**Young's modulus and Debye temperature of crystals of three elements**

This page collects 19 crystals of three elements together with their Young's modulus and Debye temperature, which we calculated with PBEsol using the unnamed code.

```
crystal          structure  Young's modulus (GPa)  elastic Debye temperature (K)
In4Bi3As             P-43m                  40.65                            152
Ba3InO               Pm-3m                  45.28                            184
GaIn6As7                R3                  71.72                            246
MgZnSe2                R3m                  52.92                            249
In3AsN2              I-4m2                  74.11                            256
ZnCd2O3             Cmc2_1                  63.14                            258
Lu4SeS3              Pm-3m                 114.35                            267
AlInPt6             P4/mmm                 222.36                            290
SnSiO4               F-43m                  62.30                            349
BaTiS3    cubic perovskite                 106.08                            368
Ti3WSi4               Pmm2                 169.72                            436
YIn3C3            P6_3/mmc                 199.65                            447
ZrTi2C                Cmmm                 168.69                            467
NbSiC2                 R3m                 209.07                            579
Sc2InN3             I4/mmm                 324.64                            690
ZnBe6Ni               R-3m                 200.47                            697
Zr3CN2               P-3m1                 416.04                            698
TiVC                P4/nmm                 313.06                            706
TiVN                P4/nmm                 346.65                            729
```

The highest Young's modulus in the table belongs to Zr3CN2 (416.04 GPa), and the lowest to In4Bi3As (40.65 GPa). On the whole, the Young's modulus follows the Debye temperature: where the Debye temperature is higher, the Young's modulus tends to be higher too. ZrTi2C and AlInPt6 break the pattern: ZrTi2C has the higher Debye temperature of the two (467 K versus 290 K), and still its Young's modulus (168.69 GPa) is lower than that of AlInPt6 (222.36 GPa). Although the Debye temperature of ZnBe6Ni (697 K) is almost equal to that of Zr3CN2 (698 K), the two crystals differ markedly in Young's modulus: 200.47 GPa against 416.04 GPa. The 4 crystals that contain nitrogen have a mean Young's modulus of 290.36 GPa, while the others average 135.96 GPa.